This table holds calculated change in volume per atom and distance to the site's neighbours for 10 point defects in crystals that contain cadmium, obtained with SevenNet-0 in SevenNet.

```
crystal     crystal structure                      defect  change in volume (%)  mean distance to neighbours (Å)
Cd3TeSeS                 P3m1                     16.7% I                  2.57                           3.0558
CdSe                 wurtzite                     12.5% I                  3.37                           2.9932
Mg2ZnCdTe4                 Cm                      25% In                  1.55                           2.9138
Cd3TeSe2                 P3m1  Sb-doped, cell of 24 atoms                  0.25                           2.7626
CdTe                 wurtzite  Mn-doped, cell of 36 atoms                 −0.79                           2.7578
CdSnS3                    R-3  In-doped, cell of 30 atoms                  0.14                           2.5593
Zn2CdS3                  P3m1                    16.7% As                  1.93                           2.5062
ZnCdSi2P4                 I-4  Au-doped, cell of 40 atoms                 −0.78                           2.4427
MgCdC2O6                  R-3  Ca-doped, cell of 40 atoms                  4.03                           2.3142
ZnCdO2                   P3m1   N-doped, cell of 32 atoms                  0.25                           2.0277
```

The distance to the site's neighbours ranged from 2.0277 Å for N-doped ZnCdO2 to 3.0558 Å for Cd3TeSeS with 16.7% I. In this set, the change in volume per atom did not follow the distance to the site's neighbours in any recognisable pattern. Across the table, the 3 crystals that contain selenium had a mean distance to the site's neighbours of 2.9372 Å, and the others one of 2.5031 Å.